Computed volume per atom and density for crystals of space group C2 that contain germanium

I calculated the volume per atom and density of 9 crystals of space group C2 that contain germanium with PBEsol in GPAW, and the table below lists the results. Unlike the other columns, the mean atomic mass is not computed but read off the formula.

| crystal | volume per atom (Å³) | density (g/cm³) | mean atomic mass (u) |
|---|---|---|---|
| Ge2SnS6 | 23.922 | 3.52 | 51 |
| ZrHfSi3Ge | 16.363 | 7.22 | 71 |
| Hf2SiGe3 | 16.912 | 9.87 | 100 |
| Si2GePbO8 | 15.072 | 4.26 | 39 |
| Zr2SiGe3 | 17.233 | 6.88 | 71 |
| HfTaSi2Ge2 | 15.778 | 9.84 | 93 |
| Ti2SiGe3 | 15.093 | 6.27 | 57 |
| Ta3Si2Ge4 | 15.348 | 10.69 | 99 |
| Zn4Si3GeAs8 | 21.752 | 4.86 | 64 |

Ta3Si2Ge4 has the highest density in the table (10.69 g/cm³), and Ge2SnS6 has the lowest density (3.52 g/cm³). On the whole the mean atomic mass goes up with the density, with some exceptions. I note Si2GePbO8 as an exception. Against Ge2SnS6, it has the higher density (4.26 g/cm³ against 3.52 g/cm³), while its mean atomic mass is lower (39 u against 51 u). The lower density of Ge2SnS6 comes from the space its atoms take. The volume per atom is 23.922 Å³ for Ge2SnS6 and 15.072 Å³ for Si2GePbO8, which more than offsets the heavier atoms of Ge2SnS6. In Ti2SiGe3 6.27 g/cm³, Zr2SiGe3 6.88 g/cm³, Hf2SiGe3 9.87 g/cm³, where only one element changes down a group, the density increases every time. The 3 crystals that contain hafnium have a mean density of 8.98 g/cm³, the others one of 6.08 g/cm³.